**Calculated effective hole mass, effective electron mass and band gap for crystals that contain bismuth**

For this part of the report, 7 crystals that contain bismuth were calculated with LDA in GPAW, and their effective hole mass, effective electron mass and band gap are given in the table. Before these calculations, all structures had been relaxed with r2SCAN+D3(BJ).

```
crystal    structure  hole mass (mₑ)  electron mass (mₑ)  band gap (eV)
BiCl            C2/m             0.3                0.15          0.323
Bi2S3           Pnnm             0.4                0.14          0.449
BiTeBr          Pnma             1.8                0.25          1.115
Bi2Se2ICl     Pmn2_1             0.8                0.31          1.303
BiSbS2I2      Pmn2_1             0.6                0.32          1.460
Bi2S2ICl      Pmn2_1             0.9                0.39          1.622
Bi2SeO5         Aem2             2.1                0.57          2.801
```

Bi2SeO5 came out with the largest band gap, 2.801 eV, and BiCl with the smallest band gap, 0.323 eV. Crystals with a larger effective electron mass tended to have a larger band gap as well. The trend was broken by BiCl and Bi2S3: although the effective electron mass of BiCl (0.15 mₑ) was larger than that of Bi2S3 (0.14 mₑ), its band gap (0.323 eV) was smaller than that of Bi2S3 (0.449 eV). Calculations like these said nothing about whether the crystals can all be made. Some of them have never been more than paper structures.